## Results for mean nearest-neighbour distance, density of states near the Fermi level, surface energy and work function of films that contain titanium

For 15 films that contain titanium, the mean nearest-neighbour distance, density of states near the Fermi level, surface energy and work function were calculated with PBE in Quantum ESPRESSO, and the results are collected in the following table.

```
crystal          crystal structure    film  mean nearest-neighbour distance (Å)  DOS within 0.2 eV of the Fermi level (states/eV per atom)  surface energy (J/m²)  work function (eV)
Ti2O3(0001)                   R-3c   7.0 Å                                1.927                                                        1.3                  1.539               3.177
Ti2N(100)                   rutile   5.0 Å                                2.021                                                        1.5                  2.631               3.353
Ti2CrN3(110)                I4/mmm   4.2 Å                                2.038                                                        0.4                  1.152               3.067
Ti4C3N(11-20)                 R-3m   7.6 Å                                2.077                                                        0.3                  3.377               3.868
ZrTiN2(100)                   C2/m   6.7 Å                                2.127                                                        0.4                  1.256               2.528
HfTiN(010)                  Pmn2_1  10.4 Å                                2.134                                                        0.9                  2.691               3.712
ZrHfTiN3(010)                 Imm2   9.0 Å                                2.147                                                        0.5                  1.385               2.346
Zr2HfTi2N5(110)             I4/mmm   6.7 Å                                2.149                                                        0.4                  1.274               2.460
ZrTiCS(11-20)                  R3m   6.7 Å                                2.214                                                        0.6                  1.952               3.452
Zr3Ti2C5(010)                 C2/m   9.2 Å                                2.214                                                        0.2                  1.531               4.005
TiSi(001)                     Pnma   7.5 Å                                2.461                                                        1.1                  2.432               4.066
TiAlNi2(110)               Heusler   6.3 Å                                2.471                                                        0.6                  1.798               4.168
TiGe2(001)                    Fddd   8.8 Å                                2.619                                                        1.0                  1.520               3.864
TiGa3(100)                  I4/mmm   5.7 Å                                2.709                                                        0.9                  1.415               4.284
Ti3Sn(001)                    Cmcm   9.5 Å                                2.789                                                        1.4                  1.555               4.251
```

A tendency is seen for the mean nearest-neighbour distance to increase with the work function: crystals with a larger work function mostly show a larger mean nearest-neighbour distance. An exception is provided by Ti2N(100) and ZrHfTiN3(010). The work function is larger for Ti2N(100), at 3.353 eV compared with 2.346 eV, yet the mean nearest-neighbour distance of Ti2N(100) is smaller, at 2.021 Å compared with 2.147 Å. The mean nearest-neighbour distance ranges from 1.927 Å for Ti2O3(0001) to 2.789 Å for Ti3Sn(001).